We calculated the mean nearest-neighbour distance and density of 10 crystals that contain silicon with SevenNet-0+D3(BJ), using SevenNet, and collect the results in the table below. Unlike the other columns, the mean atomic mass does not result from the calculations and is obtained from the formula alone.

| crystal | mean nearest-neighbour distance (Å) | density (g/cm³) | mean atomic mass (u) |
|---|---|---|---|
| HfSi2GeO8 (I-4m2) | 1.699 | 5.9 | 36 |
| HfTiSi2O8 (I-4m2) | 1.702 | 5.5 | 34 |
| Si3N4 (P6_3/m) | 1.735 | 3.2 | 20 |
| ZrSiO4 (I4_1/a) | 1.743 | 5.1 | 31 |
| Sc2SiGeO7 (C2/m) | 1.761 | 3.8 | 28 |
| MgSiO3 (R3c) | 1.802 | 4.0 | 20 |
| Si3SnO8 (P2/m) | 1.824 | 5.1 | 28 |
| Gd2WSiO8 (I-4) | 1.850 | 7.5 | 55 |
| SiGe2SnO8 (Imm2) | 1.856 | 5.9 | 35 |
| SiSe2 (CdI2 type) | 2.474 | 4.7 | 62 |

The highest density in the table belongs to Gd2WSiO8 (7.5 g/cm³) and the lowest density to Si3N4 (3.2 g/cm³). For the majority of entries, a crystal whose mean atomic mass is higher than that of another also has a higher density. For SiSe2 and HfTiSi2O8 the trend is reversed: SiSe2 has the higher mean atomic mass of the two (62 u against 34 u), while its density is lower (4.7 g/cm³ against 5.5 g/cm³). The lower density of SiSe2 despite its heavier atoms follows from the room they occupy: the volume per atom is 21.83 Å³, against 10.37 Å³ for HfTiSi2O8. As density equals the mean atomic mass divided by the volume per atom, the larger volume outweighs the larger mass.